Crystals that contain calcium compared by band gaps

Calculations with WC in SIESTA 5.4.2 supplied the band gaps for the 10 crystals that contain calcium listed here. Relaxation of the crystal structures preceded these calculations and was carried out with PBEsol. Unlike the other columns, the mean atomic mass was not calculated but derived from each formula.

```
crystal             mean atomic mass (u)  band gap (eV)
Ca2TiMoO6 (P4/mmm)                    32            0.0
CaSn2PbO6 (Pmm2)                      58            1.1
CaBiCN (R3m)                          69            0.0
SrCaHf2O6 (P4/mmm)                    58            3.6
CaPCN (R3m)                           24            1.4
CaHfAl2O6 (Imm2)                      37            4.1
CaTe (rock salt)                      84            1.6
Ca2CuWO6 (Fm-3m)                      42            0.0
BaCaSi4 (C222_1)                      48            0.0
Ca3Ag3Sb2P (P-6)                      80            0.0
```

In this table, the mean atomic mass and the band gap show no clear relation to each other.